Table of band gap, mean nearest-neighbour distance and surface energy for films with (010) faces

Using the unnamed code and r2SCAN, we calculated the band gap, mean nearest-neighbour distance and surface energy for 7 films with (010) faces, and the table shows the results.

```
crystal        crystal structure   film  band gap (eV)  mean nearest-neighbour distance (Å)  surface energy (J/m²)
TiVSi4(010)                 Amm2  8.7 Å          0.000                               2.4459                  1.877
Sc6As2S(010)                C2/m  3.7 Å          0.000                               2.6101                  1.315
In5AsP3N(010)               Imm2  8.2 Å          0.577                               2.4231                  0.676
Zr3HfO8(010)                Immm  3.5 Å          0.000                               2.0497                  2.156
NbVO5(010)                    Cm  9.2 Å          2.082                               1.7345                  0.711
RuAs2(010)                  Pnnm  9.3 Å          0.000                               2.4088                  1.449
Li2O(010)                   Pnma  7.7 Å          3.080                               1.8699                  0.938
```

A larger band gap mostly comes with a smaller mean nearest-neighbour distance. In5AsP3N(010) and Zr3HfO8(010) go against this trend. In5AsP3N(010) has the larger band gap (0.577 eV against 0.000 eV), yet its mean nearest-neighbour distance is larger, at 2.4231 Å against 2.0497 Å. Sc6As2S(010) has the largest mean nearest-neighbour distance in the table, at 2.6101 Å, and NbVO5(010) the smallest, at 1.7345 Å.